Data set of crystals that contain indium with mean nearest-neighbour distance, formation energy and density

Listed below are the mean nearest-neighbour distance, formation energy and density of 7 crystals that contain indium, as calculated with PET-OMat-S in UPET 0.3.1. No calculation is needed for the mean atomic mass, which follows from the formula alone.

\begin{tabular}{lrrrrr}
\hline
crystal & structure & mean nearest-neighbour distance (Å) & formation energy (eV/atom) & mean atomic mass (u) & density (g/cm³) \\
\hline
RbIn6Au4 & P-6m2 & 2.9642 & -0.2809 & 142.0 & 9.589 \\
AlGa6InSb8 & F-43m & 2.7047 & -0.1287 & 95.9 & 5.162 \\
Al2InSb3 & P3m1 & 2.7221 & -0.1184 & 89.0 & 4.585 \\
In4SbN3 & P3m1 & 2.2759 & 0.1228 & 77.9 & 6.498 \\
GaIn4As2P3 & R3m & 2.5591 & -0.2281 & 77.2 & 4.819 \\
Al2In3As4N & R3m & 2.4386 & -0.1611 & 71.2 & 4.873 \\
LiIn2H6 & P321 & 1.9290 & 0.1712 & 27.0 & 3.733 \\
\hline
\end{tabular}

The largest mean nearest-neighbour distance in the table belongs to RbIn6Au4, at 2.9642 Å, and the smallest to LiIn2H6, at 1.9290 Å. On the whole, mean nearest-neighbour distance follows mean atomic mass: where the mean atomic mass is higher, the mean nearest-neighbour distance tends to be larger. Not every pair follows this. AlGa6InSb8 has a higher mean atomic mass than Al2InSb3, 95.9 u against 89.0 u, yet its mean nearest-neighbour distance is smaller: 2.7047 Å against 2.7221 Å.